**Crystals that contain carbon: volume per atom, elastic constant C13 and elastic constant C11**

The table lists the volume per atom, elastic constant C13 and elastic constant C11 of 14 crystals that contain carbon, calculated with MACE-MPA-0 in MACE 0.3.16.

```
crystal,volume per atom (Å³),C13 (GPa),C11 (GPa)
Al2CS (R3m),15.620,31.48,227.8
Ti2VC2 (P6_3/mmc),11.831,34.12,306.9
Si5Ge4C (R3m),19.560,45.16,133.7
Si2Ge2SnC (P3m1),19.942,48.53,138.1
Si3C13 (P3m1),7.443,56.98,596.4
GeSn2C (P-4m2),22.251,67.56,113.7
TiNbPC (P4/mmm),12.822,76.27,367.6
Ti5SiC6 (P31m),11.804,83.26,283.8
Ti2Si3C5 (R3m),11.659,102.97,338.1
LiTiCo6C2 (P4/mmm),10.455,111.50,361.8
Nb2Si3C5 (R3m),11.936,118.10,296.2
TaAlMoC (P-6m2),13.839,126.13,342.1
Ta2NbVC2 (P3m1),13.270,161.92,451.3
TaNb3C4 (R-3m),11.369,244.91,583.7
```

The largest volume per atom in the table belongs to GeSn2C (22.251 Å³), the smallest to Si3C13 (7.443 Å³). The elastic constant C11 and the volume per atom tend to move in opposite directions: where the elastic constant C11 is higher, the volume per atom is usually smaller.

TaAlMoC goes against this tendency. Its elastic constant C11 is higher than that of Ti5SiC6 (342.1 GPa against 283.8 GPa), yet its volume per atom is larger (13.839 Å³ against 11.804 Å³). Among the 3 crystals that contain germanium, the volume per atom averages 20.584 Å³. The other crystals average 12.004 Å³.